**Table of electron affinity, ionisation energy and band gap for films that contain tellurium**

For 7 films that contain tellurium, electron affinity, ionisation energy and band gap were computed with rSCAN, using GPAW, and are collected below. No relaxation was part of these runs. The structures had already been relaxed with PBE.

```
crystal           crystal structure    film  electron affinity (eV)  ionisation energy (eV)  band gap (eV)
BeTe(10-10)                wurtzite  13.8 Å                    3.10                    5.48          2.380
ZnTe(110)               zinc blende  10.9 Å                    3.47                    5.52          2.051
ZnCd3Te2Se2(010)                 Cm   8.9 Å                    4.04                    5.81          1.769
Cd2TeS(11-20)                   R3m   8.9 Å                    4.17                    5.88          1.705
GaCuTe2(11-20)                 R-3m   4.0 Å                    3.93                    5.42          1.486
Ge2TeS(010)                      Cm   4.0 Å                    4.05                    5.27          1.222
Te5Se(100)                       P2  11.6 Å                    4.82                    5.27          0.449
```

Range of electron affinity: from 3.10 eV for BeTe(10-10) up to 4.82 eV for Te5Se(100). Sorting by electron affinity roughly reverses the order by band gap, with a larger electron affinity usually meaning a smaller band gap. Compared with GaCuTe2(11-20), ZnCd3Te2Se2(010) has a larger electron affinity, 4.04 eV against 3.93 eV, and nevertheless a larger band gap, 1.769 eV against 1.486 eV.